For 9 crystals of space group P4/mmm we give the Fermi velocity, maximum zone-centre phonon frequency without LO shift, minimum optical phonon frequency and elastic constant C12. All values were computed with r2SCAN using VASP 6.6.1.

| crystal | mean Fermi velocity (×10⁵ m/s) | max. phonon at Γ, no LO shift (cm⁻¹) | min. optical phonon at Γ (cm⁻¹) | C12 (GPa) |
|---|---|---|---|---|
| NiPt2Sn | 2.36 | 194.6 | 74.73 | 169.3 |
| HfTaB2 | 8.28 | 642.8 | 142.39 | 185.5 |
| HfTaC2 | 8.51 | 637.5 | 159.88 | 178.9 |
| TiIn | 4.02 | 235.7 | 170.93 | 59.9 |
| CoNi | 4.57 | 276.6 | 190.47 | 63.9 |
| Zr2CN | 8.56 | 512.3 | 212.72 | 142.7 |
| MgAl | 12.07 | 290.7 | 217.23 | 26.6 |
| MnSi2 | 5.44 | 473.4 | 219.82 | 36.0 |
| ZrAl | 5.27 | 285.2 | 243.16 | 80.3 |

Of all the entries, HfTaB2 has the highest elastic constant C12, at 185.5 GPa. The lowest is that of MgAl, at 26.6 GPa. There is a general tendency for the elastic constant C12 to decrease as the minimum optical phonon frequency increases. Compare Zr2CN with TiIn: the minimum optical phonon frequency is 212.72 cm⁻¹ and 170.93 cm⁻¹ respectively, so Zr2CN has the higher minimum optical phonon frequency, yet its elastic constant C12 is higher (142.7 GPa against 59.9 GPa).